## Densities of states near the Fermi level of crystals that contain aluminium

Values of densities of states near the Fermi level were computed with MS2 in GPAW for 12 crystals that contain aluminium. They are listed below. All structures used here had previously been relaxed with PBEsol. Unlike the other columns, the mean atomic mass is not calculated but taken from the formula.

```
crystal	DOS within 0.2 eV of the Fermi level (states/eV per atom)	mean atomic mass (u)
Nb6AlAs (Pm-3)	1.2	82.4
TiAlAu2 (Heusler)	0.4	117.2
Al4CuRh (P4/mmm)	0.4	45.7
Al2Ga (C2/c)	0.4	41.2
ScAl2 (cubic Laves)	0.6	33.0
Al4CoRu (R-3m)	0.5	44.7
NbAlRu2 (Heusler)	0.0	80.5
Al2Pt (antifluorite)	0.4	83.0
AlAg (WC type)	0.2	67.4
Al2Cu (Pmmm)	0.3	39.2
NbAl3 (I4/mmm)	0.1	43.5
Al4Ni3Pt (P4/mmm)	0.4	59.9
```

No clear relation between the mean atomic mass and the density of states near the Fermi level can be seen in this table. For Nb6AlAs and Al2Pt, the mean atomic mass is nearly the same (82.4 u, 83.0 u), whereas the density of states near the Fermi level is 1.2 states/eV per atom for Nb6AlAs and 0.4 states/eV per atom for Al2Pt.